This data set lists the band gap, volume per atom and bulk modulus of 8 crystals of three elements, all calculated with HSE06+D3(BJ) in the unnamed plane-wave code.

| crystal | structure | band gap (eV) | volume per atom (Å³) | bulk modulus (GPa) |
|---|---|---|---|---|
| Ga2SeS | Cm | 1.90 | 22.2 | 39.08 |
| Si3GeS8 | I-42m | 2.36 | 20.4 | 39.07 |
| Ga4Se3S | Cm | 1.78 | 22.9 | 38.01 |
| TeH3C4 | P2_1/c | 2.59 | 13.0 | 11.32 |
| C4S3F4 | P-1 | 3.58 | 16.5 | 7.30 |
| TeCO | R3m | 3.61 | 26.5 | 7.21 |
| SeCO | R3m | 5.10 | 23.3 | 6.45 |
| CSO | R3m | 6.06 | 21.6 | 5.85 |

- As a general tendency, the bulk modulus is lower where the band gap is larger.
- Ga2SeS and Ga4Se3S go against this tendency. The band gap of Ga2SeS (1.90 eV) is larger than that of Ga4Se3S (1.78 eV), yet its bulk modulus (39.08 GPa) is higher than the bulk modulus of Ga4Se3S (38.01 GPa).
- The bulk modulus ranges from 5.85 GPa for CSO to 39.08 GPa for Ga2SeS.